Crystals of space group P-3m1 that contain silver: elastic constant C11, volume per atom and elastic constant C13

Calculated values of elastic constant C11, volume per atom and elastic constant C13 are given for 9 crystals of space group P-3m1 that contain silver. All calculations were carried out in UPET 0.3.1 at the PET-OMat-S level.

```
crystal      C11 (GPa)  volume per atom (Å³)  C13 (GPa)
NaAgB2C2           479                   9.9      49.66
Al6Co3Ni2Ag        260                  12.6      85.76
CuAg2AuSn2          81                  19.6      59.43
In3Ag5              80                  21.2      43.98
CuAgSb2             85                  22.2      45.35
SrAg2S2             92                  22.7      37.44
In3Ag2              59                  24.0      42.81
Ag5AuSn6            58                  24.2      42.49
NaLiAg2Te2          55                  24.6      11.88
```

At the upper end of the range of elastic constant C13 lies Al6Co3Ni2Ag with 85.76 GPa. At the lower end lies NaLiAg2Te2 with 11.88 GPa. The elastic constant C13 and the volume per atom largely run in opposite directions: the larger the volume per atom, the lower the elastic constant C13 in most cases. Against this tendency, the elastic constant C13 of Al6Co3Ni2Ag (85.76 GPa) is higher than that of NaAgB2C2 (49.66 GPa), even though the volume per atom of Al6Co3Ni2Ag (12.6 Å³) is larger than that of NaAgB2C2 (9.9 Å³). Although the volume per atom is almost equal for Ag5AuSn6 and NaLiAg2Te2, at 24.2 Å³ and 24.6 Å³, the elastic constant C13 differs markedly: 42.49 GPa for Ag5AuSn6 against 11.88 GPa for NaLiAg2Te2.

Calculations like these leave open whether all of the crystals can be made, and some of them exist only on paper.